Computed entropy at 298 K and longitudinal speed of sound of crystals that contain calcium

For 9 crystals that contain calcium, we calculated entropy at 298 K and longitudinal speed of sound with PBEsol as implemented in Quantum ESPRESSO, and the results are collected below.

| crystal | structure | entropy at 298 K (J/(K·mol of atoms)) | longitudinal speed of sound (km/s) |
|---|---|---|---|
| CaMgS2 | P4/mmm | 28.5 | 6.965 |
| CaAlSiH | P3m1 | 20.8 | 6.832 |
| SrCaO2 | P4/mmm | 25.2 | 6.674 |
| SrCaS2 | P4/mmm | 31.5 | 5.750 |
| CaMoO4 | I4_1/a | 20.5 | 5.466 |
| CaCd2P2 | P-3m1 | 34.6 | 4.769 |
| CaCd | CsCl type | 45.2 | 3.695 |
| SrCa3 | Cu3Au type | 45.4 | 3.602 |
| Ca3Tl2Cd | P-3m1 | 47.0 | 3.201 |

On the whole, a crystal with a higher entropy at 298 K usually has a lower longitudinal speed of sound. The tendency does not hold for CaMgS2 and CaMoO4. The entropy at 298 K is 28.5 J/(K·mol of atoms) for CaMgS2 and 20.5 J/(K·mol of atoms) for CaMoO4, while the longitudinal speed of sound is 6.965 km/s and 5.466 km/s respectively, so the longitudinal speed of sound of CaMgS2 is higher. At one end of the longitudinal speed of sound range we find CaMgS2 with 6.965 km/s, and at the other end Ca3Tl2Cd with 3.201 km/s.